## Band gap, ionisation energy and electron affinity for films with (11-20) faces that contain nitrogen

Here we look at 8 films with (11-20) faces that contain nitrogen. Their band gap, ionisation energy and electron affinity were calculated with PBE, using Quantum ESPRESSO 7.5, and are collected in the table. The crystal structures used here had been relaxed beforehand with PBEsol.

| crystal | crystal structure | film | band gap (eV) | ionisation energy (eV) | electron affinity (eV) |
|---|---|---|---|---|---|
| YScAlN3(11-20) | P3m1 | 9.5 Å | 0.98 | 3.15 | 2.176 |
| YAlN2(11-20) | P3m1 | 6.9 Å | 1.61 | 3.55 | 1.938 |
| MgGeN2(11-20) | P3m1 | 9.6 Å | 0.81 | 4.82 | 4.008 |
| AlGaPN(11-20) | – | 8 Å, N at the surface | 0.19 | 4.90 | 4.711 |
| InAlN2(11-20) | R3m | 9.9 Å | 0.93 | 5.19 | 4.267 |
| InN(11-20) | – | 7 Å, In at the surface | 0.54 | 5.35 | 4.811 |
| GaInN2(11-20) | – | 7 Å, Ga at the surface | 0.91 | 5.65 | 4.744 |
| BN(11-20) | wurtzite | 8.9 Å | 3.85 | 6.64 | 2.790 |

On the whole, the band gap decreases as the electron affinity increases. Not every pair follows this. Although InAlN2(11-20) has a larger electron affinity than MgGeN2(11-20) (4.267 eV against 4.008 eV), its band gap is larger (0.93 eV against 0.81 eV). In this set, no crystal has a band gap above that of BN(11-20) (3.85 eV), and none has one below that of AlGaPN(11-20) (0.19 eV).